### Calculated lattice thermal conductivity at 300 K and shear modulus of crystals that contain phosphorus

We report the lattice thermal conductivity at 300 K and shear modulus of 8 crystals that contain phosphorus. The values were obtained from PET-OMat-S calculations in UPET.

```
crystal    structure  lattice thermal conductivity at 300 K (W/(m K))  shear modulus (GPa)
AlBP2            R3m                                            59.44                68.96
Ga2InP3         Imm2                                            40.01                40.46
AlGa2AsP2       Imm2                                            34.51                45.23
Al3Sb2P         Imm2                                            29.48                33.09
Al2GaP2N          Cm                                            29.27                57.96
In7As6P          R3m                                            17.57                26.56
NaLi2P       Heusler                                             2.17                26.56
CsCd4P3       P4/mmm                                             0.84                14.48
```

Crystals with a higher shear modulus tend to have a higher lattice thermal conductivity at 300 K as well. Al2GaP2N and Ga2InP3 run against this tendency. Al2GaP2N has the higher shear modulus of the two (57.96 GPa against 40.46 GPa), yet its lattice thermal conductivity at 300 K is lower (29.27 W/(m K) against 40.01 W/(m K)). The highest shear modulus in the table belongs to AlBP2, at 68.96 GPa, and the lowest shear modulus to CsCd4P3, at 14.48 GPa.